Listed below are 8 crystals of space group Imm2 that contain sulfur with their band gaps, as computed with LDA in GPAW 26.7.0. Before these calculations, the structures had been relaxed with PBE. The mean atomic mass given in the table derives from the formula alone.

| crystal | mean atomic mass (u) | band gap (eV) |
|---|---|---|
| ZnCd2S3 | 64.40 | 0.982 |
| Zn4CdSe4S | 72.19 | 0.838 |
| Zn5Te2SeS2 | 72.52 | 0.743 |
| Sc2GeSeS3 | 48.24 | 0.412 |
| GeBi2Te3S | 129.35 | 0.000 |
| CdHg4Se4S | 126.27 | 0.000 |
| GeAs2Te3S | 91.05 | 0.000 |
| GeSb2Te3S | 104.43 | 0.000 |

Among the crystals, the 3 that contain zinc average 0.854 eV in band gap, against 0.082 eV for the remainder. The table shows a tendency for the mean atomic mass and the band gap to vary in opposite directions. Although Zn4CdSe4S has a higher mean atomic mass than Sc2GeSeS3 (72.19 u and 48.24 u), its band gap of 0.838 eV is larger than the 0.412 eV of Sc2GeSeS3.

LDA generally underestimates band gaps relative to experiment.